This update covers 8 crystals of space group R-3 that contain oxygen, with the lattice parameter c and volume per atom of each calculated with WC in SIESTA.

```
crystal     c (Å)  volume per atom (Å³)
MgCdC2O6   15.390                10.339
ScInO3     14.365                12.285
BaTiO3     16.706                14.159
BaZrB2O6   16.820                13.019
ScAlO3     13.660                10.050
La2MnCoO6  13.130                11.377
LiNbO3     14.188                11.126
BaTiB2O6   16.239                11.936
```

As a rough rule here, the larger the volume per atom, the larger the lattice parameter c. La2MnCoO6 and MgCdC2O6 go against this. The volume per atom of La2MnCoO6 is larger (11.377 Å³ versus 10.339 Å³), but its lattice parameter c, 13.130 Å, is smaller than the 15.390 Å of MgCdC2O6.